**Crystals of two elements, computed density, mean nearest-neighbour distance, maximum zone-centre phonon frequency without LO shift and basal-plane lattice thermal conductivity at 300 K**

The following table contains the density, mean nearest-neighbour distance, maximum zone-centre phonon frequency without LO shift and basal-plane lattice thermal conductivity at 300 K of 13 crystals of two elements. All values are calculated, using r2SCAN+rVV10 in the unnamed plane-wave code.

```
crystal  structure  density (g/cm³)  mean nearest-neighbour distance (Å)  max. phonon at Γ, no LO shift (cm⁻¹)  basal-plane lattice thermal conductivity at 300 K (W/(m K))
BN        P6_3/mmc            2.312                                1.443                               1376.13                                                          338
BN        wurtzite            3.503                                1.559                               1146.03                                                          682
MoS2      P6_3/mmc            4.902                                2.403                                473.59                                                          101
WS2       P6_3/mmc            7.575                                2.407                                442.48                                                          199
WS2            R3m            7.576                                2.407                                437.69                                                          197
MoSe2     P6_3/mmc            6.805                                2.528                                355.09                                                           52
MoSe2          R3m            6.807                                2.528                                352.41                                                           51
WSe2      P6_3/mmc            9.154                                2.530                                310.17                                                           58
WSe2           R3m            9.132                                2.530                                307.77                                                           56
MoTe2          R3m            7.527                                2.721                                289.42                                                           26
MoTe2       P6_3mc            7.454                                2.721                                293.78                                                           25
WTe2           R3m            9.381                                2.723                                244.33                                                           27
WTe2      P6_3/mmc            9.458                                2.723                                247.08                                                           28
```

Crystals with a higher basal-plane lattice thermal conductivity at 300 K tend to have a higher maximum zone-centre phonon frequency without LO shift as well. WSe2 (P6_3/mmc) and MoSe2 (P6_3/mmc) run against this tendency. WSe2 (P6_3/mmc) has the higher basal-plane lattice thermal conductivity at 300 K of the two (58 W/(m K) against 52 W/(m K)), yet its maximum zone-centre phonon frequency without LO shift is lower (310.17 cm⁻¹ against 355.09 cm⁻¹). For the 4 entries that contain tellurium, the basal-plane lattice thermal conductivity at 300 K averages 26 W/(m K). The remaining entries average 193 W/(m K).